Computed maximum zone-centre phonon frequency without LO shift, elastic constant C12 and Young's modulus of crystals that contain indium

For 12 crystals that contain indium I ran PET-OMat-S calculations in UPET 0.3.1. The table gives the resulting maximum zone-centre phonon frequency without LO shift, elastic constant C12 and Young's modulus. Not all of these crystals are known to be makeable. Some are only hypothetical, and calculations like these do not settle the question.

```
crystal,structure,"max. phonon at Γ, no LO shift (cm⁻¹)",C12 (GPa),Young's modulus (GPa)
VIn3O6,R3,595.6,145.6,157.49
Cr2InBiO6,R3,606.3,134.3,165.89
InNi3,I4/mmm,251.2,119.9,141.70
YIn2N3,P-3m1,537.8,102.8,215.67
ZrInFeAu,P4mm,193.5,85.5,88.18
Ga2InAsN2,P3m1,598.4,70.7,104.59
Y2InN3,I4/mmm,535.5,53.1,240.82
Mg2InCuS4,I-42m,341.5,51.4,59.64
In2Ni,antifluorite,165.7,50.6,79.79
In7As6P,R3m,293.8,31.3,67.56
Ga4InBi5,R3m,170.2,24.3,42.76
In3Bi2P,P3m1,267.1,24.0,40.86
```

Of all entries, VIn3O6 has the highest elastic constant C12 (145.6 GPa) and In3Bi2P the lowest (24.0 GPa). Crystals with a higher Young's modulus mostly have a higher elastic constant C12 too. Compare Y2InN3 and InNi3. The Young's modulus of Y2InN3 is higher (240.82 GPa against 141.70 GPa), but its elastic constant C12, 53.1 GPa, is lower than that of InNi3, 119.9 GPa.